### Computed volume per atom and Fermi velocity: crystals that contain zirconium

This page collects calculated volume per atom and Fermi velocity for 10 crystals that contain zirconium. The calculations were carried out in VASP at the PBEsol level.

| crystal | structure | volume per atom (Å³) | mean Fermi velocity (×10⁵ m/s) |
|---|---|---|---|
| Zr2Au | I4/mmm | 20.50 | 4.321 |
| ZrN | WC type | 12.08 | 3.193 |
| ZrTiNi2 | Heusler | 14.54 | 3.121 |
| ZrNi | CsCl type | 15.87 | 4.428 |
| ScZrC2 | R-3m | 12.61 | 5.726 |
| ZrVC2 | P-6m2 | 12.75 | 4.101 |
| CaZrSi2 | Amm2 | 19.52 | 4.108 |
| ZrTaSi2 | P4/mmm | 17.69 | 4.449 |
| LaZrCoAu | Amm2 | 20.57 | 3.269 |
| ZrNbCN | P4/mmm | 11.43 | 7.895 |

In this table, Fermi velocity and volume per atom do not appear to be related in any clear way. The Fermi velocity of ZrVC2, 4.101 ×10⁵ m/s, is close to that of CaZrSi2, 4.108 ×10⁵ m/s. The volume per atom, however, is 12.75 Å³ for ZrVC2 and 19.52 Å³ for CaZrSi2. The 3 crystals that contain carbon have a mean volume per atom of 12.26 Å³, the others one of 17.25 Å³.